Survey of crystals of space group P4/nmm with respect to band gap, formation energy and lattice parameter a

The table below lists the band gap, formation energy and lattice parameter a of 11 crystals of space group P4/nmm, calculated with PBE+D3(BJ) in CP2K. Unlike the other columns, the mean atomic mass is derived from the formula alone and was not calculated. As is usual for PBE+D3(BJ), the calculated band gaps are expected to fall below measured values.

| crystal | band gap (eV) | formation energy (eV/atom) | mean atomic mass (u) | a (Å) |
|---|---|---|---|---|
| NaAlGa | 0.00 | −0.08 | 39.90 | 4.0563 |
| InSb | 0.00 | 0.01 | 118.29 | 4.8556 |
| InBi | 0.00 | −0.01 | 161.90 | 4.9420 |
| InP | 0.00 | 0.11 | 72.90 | 4.5392 |
| NaPbAs | 0.00 | −0.10 | 101.70 | 4.9426 |
| NaAlSi | 0.00 | −0.09 | 26.02 | 4.0756 |
| NaHgAs | 0.00 | −0.21 | 99.50 | 4.4479 |
| InAs | 0.00 | 0.02 | 94.87 | 4.6090 |
| Ca2TeSe | 1.50 | −1.91 | 71.68 | 4.3240 |
| CsAgCl2 | 2.18 | −1.35 | 77.92 | 5.0602 |
| NaLaSO | 3.20 | −2.39 | 52.49 | 4.0893 |

A higher mean atomic mass mostly goes together with a larger lattice parameter a in this table. One departure from the trend concerns InSb and CsAgCl2. With a mean atomic mass of 118.29 u, InSb lies above CsAgCl2 at 77.92 u, but its lattice parameter a, 4.8556 Å, is smaller than that of CsAgCl2, 5.0602 Å. For the 5 crystals that contain sodium, the lattice parameter a averages 4.3223 Å. The corresponding figure for the other crystals is 4.7217 Å. No crystal in the table exceeds the lattice parameter a of CsAgCl2, which is 5.0602 Å, and none falls below that of NaAlGa, which is 4.0563 Å. The sequence InP 4.5392 Å, InAs 4.6090 Å, InSb 4.8556 Å, InBi 4.9420 Å replaces one element by the next heavier member of its group, and the lattice parameter a increases at every step.